This table summarises the ionisation energy, electron affinity and band gap of 7 films with (010) faces. Each value comes from a PBE0@PBE calculation run in GPAW 26.7.0. Before these calculations, all structures had been relaxed with LDA.

```
crystal,crystal structure,film,ionisation energy (eV),electron affinity (eV),band gap (eV)
Ga2S3(010),Cc,9.5 Å,7.2,3.40,3.80
Ta2O5(010),Cmmm,12.9 Å,7.2,3.70,3.48
MgZn2S3(010),–,"12 Å, S at the surface",7.2,2.55,4.62
GeSe2(010),Fdd2,21.3 Å,6.7,3.66,3.08
ZnCdHgS3(010),Imm2,4.0 Å,6.6,3.18,3.46
ZrHfO4(010),Pmmn,5.3 Å,6.1,1.08,4.98
ZrO2(010),P2_1/c,10.4 Å,5.1,0.94,4.13
```

The band gap and the electron affinity broadly move in opposite directions: crystals with a larger band gap mostly show a smaller electron affinity. For Ga2S3(010) and ZnCdHgS3(010) the pattern is reversed: Ga2S3(010) has the larger band gap (3.80 eV vs 3.46 eV) but the larger electron affinity (3.40 eV vs 3.18 eV). Ta2O5(010) tops the table for electron affinity with 3.70 eV, while ZrO2(010) comes last with 0.94 eV.